Listed are 9 crystals of space group R-3m together with their density, mean nearest-neighbour distance and density of states near the Fermi level. The numbers come from calculations with HISS, run in the unnamed plane-wave code. Keep in mind that the mean atomic mass is simply worked out from the formula and is not an output of the calculations.

| crystal | density (g/cm³) | mean atomic mass (u) | mean nearest-neighbour distance (Å) | DOS within 0.2 eV of the Fermi level (states/eV per atom) |
|---|---|---|---|---|
| Sc3N2 | 3.84 | 32.58 | 2.2035 | 0.484 |
| Ti5Al2C3 | 4.26 | 32.93 | 2.2369 | 0.213 |
| Y2C | 4.56 | 63.27 | 2.4873 | 0.371 |
| VPbO2 | 8.43 | 72.53 | 2.1408 | 0.080 |
| Nb2Fe3Mo | 9.29 | 74.88 | 2.4607 | 0.871 |
| Nb2Co3Mo | 9.51 | 76.43 | 2.5072 | 0.468 |
| Lu2C | 9.59 | 120.65 | 2.4157 | 0.198 |
| Lu3N2 | 10.98 | 110.58 | 2.3383 | 0.475 |
| Pd5Pt3 | 15.64 | 139.67 | 2.7501 | 1.246 |

At 15.64 g/cm³, Pd5Pt3 tops the table in density, while Sc3N2 sits at the bottom with 3.84 g/cm³. There is a general tendency for a higher mean atomic mass to go with a higher density. Do not expect it to hold for every pair. Lu2C runs against this trend. Its mean atomic mass is higher than that of Lu3N2 (120.65 u against 110.58 u), yet its density is lower (9.59 g/cm³ against 10.98 g/cm³). Lu2C is the less dense of the two even though its atoms are heavier than those of Lu3N2. The reason is that they take up more room, 20.89 Å³ per atom against 16.72 Å³, and density is mean atomic mass divided by volume per atom. Averaged over the 3 crystals that contain carbon, the density is 6.14 g/cm³, compared with 9.62 g/cm³ for the rest.